The following table gives elastic constant C13, elastic constant C12 and volume per atom for 15 crystals of space group R-3m. The values were obtained from PET-MAD-S 1.6+D3(BJ) calculations performed with UPET. The mean atomic mass column follows from the formulas and is not an outcome of the calculations.

\begin{tabular}{lrrrr}
\hline
crystal & C13 (GPa) & C12 (GPa) & volume per atom (Å³) & mean atomic mass (u) \\
\hline
Hf3Si3N8 & 139.55 & 193.60 & 10.59 & 52.3 \\
Sc2Al2GaN5 & 88.12 & 131.87 & 9.54 & 28.4 \\
YSc3Al4N8 & 78.25 & 113.28 & 10.06 & 27.7 \\
NaPF4 & 44.51 & 104.50 & 11.76 & 21.7 \\
BaCdCl2F2 & 32.19 & 73.82 & 24.08 & 59.8 \\
NaAsF4 & 47.35 & 72.06 & 12.45 & 29.0 \\
BP & 40.00 & 68.79 & 11.53 & 20.9 \\
La2SeCl2F2 & 21.07 & 61.91 & 22.22 & 66.5 \\
AlP & 44.60 & 51.02 & 21.05 & 29.0 \\
RbLaF4 & 25.45 & 42.80 & 18.72 & 50.1 \\
Bi4Te3Se3 & 22.18 & 21.66 & 31.69 & 145.6 \\
Sb2Se3 & 24.72 & 21.61 & 27.06 & 96.1 \\
LiBiBr4 & 28.51 & 20.00 & 27.75 & 89.3 \\
KLaBr4 & 14.32 & 18.03 & 34.58 & 82.9 \\
MgBr2 & 5.65 & 14.82 & 26.48 & 61.4 \\
\hline
\end{tabular}

In general, the elastic constant C12 is higher where the elastic constant C13 is higher, although the trend is not strict. The tendency does not hold for LiBiBr4 and La2SeCl2F2. Although LiBiBr4 has a higher elastic constant C13 (28.51 GPa, against 21.07 GPa for La2SeCl2F2), its elastic constant C12 of 20.00 GPa is lower than the 61.91 GPa of La2SeCl2F2. The elastic constant C12 ranges from 14.82 GPa for MgBr2 to 193.60 GPa for Hf3Si3N8.

Whether all of these crystals can be made is not addressed by calculations of this type, and some of them are purely hypothetical.